For each of 7 crystals that contain nitrogen, the table shows the Debye temperature, elastic constant C33 and elastic constant C44. These are calculated values (SevenNet-l3i5, SevenNet 0.13.0).

```
crystal,structure,elastic Debye temperature (K),C33 (GPa),C44 (GPa)
Al4SeCN2,I-42m,580,198,88.7
Zr2TiN2O,I4/mmm,531,548,55.2
HfWN2,P-6m2,399,599,98.7
Ta4VN5,I4/m,354,559,53.3
VWN,R3m,271,320,25.0
Cd3BN3,P4/mmm,269,143,16.8
GaInAsN,P3m1,254,127,17.6
```

The highest Debye temperature belongs to Al4SeCN2 (580 K), the lowest Debye temperature to GaInAsN (254 K). The Debye temperature mostly goes up with the elastic constant C44. The tendency does not hold for HfWN2 and Al4SeCN2. With 98.7 GPa, HfWN2 has a higher elastic constant C44 than Al4SeCN2 (88.7 GPa), while its Debye temperature, 399 K, is lower than that of Al4SeCN2 (580 K).